### Crystals of space group P4/mmm and their mean nearest-neighbour distance and density

For 10 crystals of space group P4/mmm, the mean nearest-neighbour distance and density were calculated with PBEsol, using GPAW 26.7.0, and the results are collected in the following table.

| crystal | mean nearest-neighbour distance (Å) | density (g/cm³) |
|---|---|---|
| CaMg2BiN | 2.4382 | 5.46 |
| Al2CuRu | 2.5657 | 6.91 |
| Ti2MnIr | 2.5762 | 10.48 |
| TiPt | 2.7364 | 13.11 |
| Sr2SbF | 2.7644 | 4.57 |
| Li3TlTe2Se | 2.8443 | 4.77 |
| ZnPbSe2 | 2.8647 | 7.53 |
| La2AsN | 2.8721 | 6.39 |
| TaIn3 | 3.0341 | 10.29 |
| CsKSn2I6 | 3.3219 | 4.19 |

Sorting the crystals by mean nearest-neighbour distance gives no recognizable order in the density. CsKSn2I6 shows the largest mean nearest-neighbour distance in the table (3.3219 Å), while the smallest belongs to CaMg2BiN (2.4382 Å).